For 8 crystals of space group I4/mmm, the table gives the density of states near the Fermi level and degree of spin polarisation near the Fermi level. The calculations used LAK as implemented in VASP. The structures used here had been relaxed with PBE. The mean atomic mass is not a calculated result. It follows from the formula.

```
crystal     DOS within 0.2 eV of the Fermi level (states/eV per atom)  degree of spin polarisation (%)  mean atomic mass (u)
NdNi2Ge2                                                          0.9                             30.1                    81
MnPt4                                                             0.9                             42.2                   167
Al2Co2Ag                                                          0.5                             49.9                    56
Al2Co2Cu                                                          0.5                             52.1                    47
TmAg2B2C                                                          0.9                             78.5                    70
Pr2CuO4                                                           0.4                             80.8                    58
Sr2RuO4                                                           0.2                             98.6                    49
Sc2MnS4Cl2                                                        0.6                             98.8                    38
```

Where the degree of spin polarisation near the Fermi level is higher, the mean atomic mass is usually lower. For TmAg2B2C and Al2Co2Ag the order is not as expected. TmAg2B2C has a higher degree of spin polarisation near the Fermi level (78.5 % against 49.9 %) and a higher mean atomic mass (70 u against 56 u). Pr2CuO4 and Al2Co2Cu are also an exception. Pr2CuO4 has the higher degree of spin polarisation near the Fermi level (80.8 % against 52.1 %), yet its mean atomic mass is higher (58 u against 47 u). The degree of spin polarisation near the Fermi level ranges from 30.1 % for NdNi2Ge2 to 98.8 % for Sc2MnS4Cl2.